Values: minimum direct gap, mean nearest-neighbour distance and density of 8 crystals that contain tin, obtained from RPBE calculations run in GPAW 26.7.0.

<table>
<tr><th>crystal</th><th>structure</th><th>minimum direct gap (eV)</th><th>mean nearest-neighbour distance (Å)</th><th>density (g/cm³)</th></tr>
<tr><td>SnO2</td><td>Pa-3</td><td>0.615</td><td>2.121</td><td>7.1</td></tr>
<tr><td>Sr2HfSnO6</td><td>P4/mmm</td><td>2.686</td><td>2.243</td><td>6.5</td></tr>
<tr><td>SnO2</td><td>rutile</td><td>0.661</td><td>2.096</td><td>6.5</td></tr>
<tr><td>SnO2</td><td>I4_1/amd</td><td>1.640</td><td>2.098</td><td>5.8</td></tr>
<tr><td>Si5SnC6</td><td>P31m</td><td>2.529</td><td>1.928</td><td>4.0</td></tr>
<tr><td>Si6GeSn</td><td>R3m</td><td>0.313</td><td>2.441</td><td>3.2</td></tr>
<tr><td>Si7Sn</td><td>Amm2</td><td>0.428</td><td>2.412</td><td>2.9</td></tr>
<tr><td>SnSiO4</td><td>F-43m</td><td>2.690</td><td>1.687</td><td>2.5</td></tr>
</table>

The minimum direct gap mostly falls as the mean nearest-neighbour distance rises: a larger mean nearest-neighbour distance tends to come with a smaller minimum direct gap. The trend fails for Sr2HfSnO6 against SnO2 (rutile). With the larger mean nearest-neighbour distance (2.243 Å against 2.096 Å), Sr2HfSnO6 has the larger minimum direct gap (2.686 eV against 0.661 eV).

The mean nearest-neighbour distance hardly separates SnO2 (rutile) (2.096 Å) from SnO2 (I4_1/amd) (2.098 Å), but the minimum direct gap does: 0.661 eV against 1.640 eV. The minimum direct gap is largest for SnSiO4, at 2.690 eV, and smallest for Si6GeSn, at 0.313 eV.